Table of change in volume per atom, maximum gap near the Fermi level and distance to the site's neighbours for 10 point defects in crystals that contain tellurium. The calculations were done in the unnamed plane-wave code with PBEsol.

```
crystal      crystal structure                      defect  change in volume (%)  max. gap near the Fermi level (eV)  mean distance to neighbours (Å)
Zn5TeSe4                 I-4m2                      20% Sb                 8.148                                0.21                           2.9690
CdTe               zinc blende  Gd-doped, cell of 32 atoms                 2.246                                0.78                           3.0006
BaTe                 rock salt  Sb-doped, cell of 32 atoms                 0.067                                1.08                           3.4828
ZnCd2Te3                  Imm2  Ga-doped, cell of 30 atoms                 0.067                                0.56                           2.7664
Cd4Te3S                   Pmm2  Ga-doped, cell of 32 atoms                -0.108                                0.40                           2.6873
MgZn4Te2Se3                 Cm                    11.1% As                -0.239                                1.17                           2.3907
PbTe                 rock salt  Bi-doped, cell of 32 atoms                -0.408                                0.40                           3.1978
NbAu3Te4                 P-43m  As-doped, cell of 32 atoms                -0.730                                0.91                           2.5126
Mg2AlAgTe4               I-42m  As-doped, cell of 40 atoms                -1.161                                1.56                           2.5290
Zn6TeSe3S2                  P2   N-doped, cell of 24 atoms                -5.428                                0.31                           1.9682
```

Of all crystals in the table, Sb-doped BaTe has the largest distance to the site's neighbours (3.4828 Å) and N-doped Zn6TeSe3S2 the smallest distance to the site's neighbours (1.9682 Å). Distance to the site's neighbours and change in volume per atom tend to go up together here: where the distance to the site's neighbours is larger, the change in volume per atom is mostly larger as well. Compare Bi-doped PbTe with Ga-doped ZnCd2Te3: distance to the site's neighbours is 3.1978 Å and 2.7664 Å, change in volume per atom is -0.408 % and 0.067 %. So Bi-doped PbTe has the larger distance to the site's neighbours but the smaller change in volume per atom. If we group the 3 crystals that contain selenium on their own, their distance to the site's neighbours averages 2.4426 Å. The others average 2.8824 Å.